For 18 crystals of four elements, the mean nearest-neighbour distance and estimated Vickers hardness were computed with PET-MAD-S 1.6. The program used was UPET. The table summarises the results. We should point out that the mean atomic mass is simply obtained from the formula and was not calculated.

| crystal | structure | mean nearest-neighbour distance (Å) | estimated Vickers hardness (GPa) | mean atomic mass (u) |
|---|---|---|---|---|
| AlGa2InSb4 | R3m | 2.680 | 3.83 | 96.04 |
| In5SbAs2P2 | Imm2 | 2.626 | 3.86 | 90.77 |
| Al8GaInSb10 | Cm | 2.678 | 3.90 | 80.90 |
| GaIn3Sb2P2 | Fmm2 | 2.542 | 4.11 | 89.96 |
| AlInSbP | Pm | 2.523 | 4.25 | 73.63 |
| Al2In2SbAs3 | Pm | 2.539 | 4.39 | 78.77 |
| AlGa2In4As7 | C2 | 2.520 | 4.75 | 82.15 |
| Al3GaSb3P | Cm | 2.528 | 4.75 | 68.37 |
| Al3GaSb2As2 | Pmm2 | 2.533 | 5.03 | 68.00 |
| Al8Sb4As3P | I-4m2 | 2.514 | 5.07 | 59.91 |
| Ga3In3AsP5 | P3m1 | 2.436 | 5.65 | 65.29 |
| Al4SbAsP2 | Amm2 | 2.435 | 5.79 | 45.82 |
| Al3GaIn2P6 | P31m | 2.391 | 6.18 | 47.18 |
| AlGaAsN | Pmm2 | 2.096 | 8.95 | 46.41 |
| Al2BAsP2 | P3m1 | 2.190 | 9.10 | 33.61 |
| AlB3SbP3 | Amm2 | 2.084 | 11.71 | 34.26 |
| B5SbAsP3 | R3m | 2.003 | 19.42 | 34.37 |
| Al3GaB2N6 | P31m | 1.704 | 22.82 | 21.36 |

Broadly speaking, the mean nearest-neighbour distance decreases as the estimated Vickers hardness increases in this set, so that a higher estimated Vickers hardness generally means a smaller mean nearest-neighbour distance. The tendency does not hold for every pair. Compare Al3GaSb2As2 and AlInSbP: Al3GaSb2As2 has the higher estimated Vickers hardness (5.03 GPa against 4.25 GPa), while its mean nearest-neighbour distance is larger (2.533 Å against 2.523 Å). If we separate the 4 crystals that contain boron from the rest, we find an average estimated Vickers hardness of 15.76 GPa for this group and 5.04 GPa for the remaining crystals.